The following table gives calculated values for 11 point defects in crystals that contain yttrium: the substitution energy and change in volume per atom, obtained with PBEsol in VASP 6.6.1.

\begin{tabular}{lrrrr}
\hline
crystal & crystal structure & defect & substitution energy (eV) & change in volume (\%) \\
\hline
YSc2N3 & Pmmm & Mg-doped, cell of 24 atoms & 2.9 & -2.4 \\
Y2Mg & R32 & Sc-doped, cell of 24 atoms & 0.1 & -1.2 \\
LuYO3 & P3m1 & Zr-doped, +1\% biaxial strain in the (0001) plane, cell of 30 atoms & 2.5 & -0.6 \\
Y2MgC2 & P-6m2 & Ag-doped, cell of 35 atoms & 1.1 & -0.3 \\
La2YAlO6 & R-3 & Ca-doped, cell of 40 atoms & 3.6 & 0.1 \\
YRh2Si2 & I4/mmm & Pt-doped, cell of 25 atoms & 0.1 & 0.2 \\
Y3Pd4 & R-3 & Ag-doped, cell of 28 atoms & 1.0 & 0.6 \\
Y2MgS4 & spinel & Pb-doped, cell of 28 atoms & 5.1 & 0.7 \\
YScInN3 & P3m1 & Sn-doped, cell of 24 atoms & 5.1 & 1.1 \\
YRu2Si2 & I4/mmm & La-doped, cell of 25 atoms & 0.3 & 1.3 \\
YAl3 & Cu3Au type & Pb-doped, cell of 32 atoms & 0.7 & 1.8 \\
\hline
\end{tabular}

No clear connection between the substitution energy and the change in volume per atom can be read from this table. The energies are for neutral defects, where atoms are exchanged with the pure elements.